A table of calculated density of states near the Fermi level, net spin moment per atom and degree of spin polarisation near the Fermi level for crystals of three elements

For 17 crystals of three elements, the density of states near the Fermi level, net spin moment per atom and degree of spin polarisation near the Fermi level were computed at the revTPSS level with VASP. The values are given in the table. The crystal structures had been relaxed with PBEsol before these calculations. Values of the mean atomic mass were taken from the formula of each crystal rather than from the calculations.

| crystal | DOS within 0.2 eV of the Fermi level (states/eV per atom) | net moment per atom (μB) | mean atomic mass (u) | degree of spin polarisation (%) |
|---|---|---|---|---|
| Ti3Fe3Sn2 (P-6m2) | 0.999 | 0.55 | 69 | 2 |
| Fe3NiB2 (Fmm2) | 0.581 | 1.06 | 41 | 13 |
| Ag2PtIr (P4/mmm) | 1.013 | 0.18 | 151 | 14 |
| Co2NiRu (Cmmm) | 1.326 | 0.94 | 69 | 27 |
| ZrVN2 (P4/mmm) | 0.626 | 0.36 | 43 | 45 |
| CoNiCu2 (Imm2) | 0.623 | 0.53 | 61 | 47 |
| MnCo2Pd2 (R3m) | 0.852 | 1.55 | 77 | 48 |
| Fe3Ag3Se4 (Cm) | 0.685 | 1.05 | 81 | 49 |
| AlNi6Pd (P4/mmm) | 1.161 | 0.31 | 61 | 58 |
| Co6NiAg (P-6m2) | 0.701 | 1.40 | 65 | 60 |
| FeCo2Ni (P4/mmm) | 0.811 | 1.64 | 58 | 63 |
| ScFeO3 (R3m) | 0.533 | 0.50 | 30 | 66 |
| CoNiPt (P3m1) | 1.092 | 0.93 | 104 | 69 |
| CoNiPd (P3m1) | 1.150 | 0.94 | 75 | 71 |
| FeCoPd (Imm2) | 1.018 | 1.63 | 74 | 73 |
| NbVO4 (Cmmm) | 0.432 | 0.31 | 35 | 80 |
| DyNbS4 (I-4m2) | 0.899 | 0.84 | 64 | 91 |

Among these crystals, the net spin moment per atom was largest for FeCo2Ni, with 1.64 μB, and smallest for Ag2PtIr, with 0.18 μB. We found no systematic connection between the net spin moment per atom and the mean atomic mass here.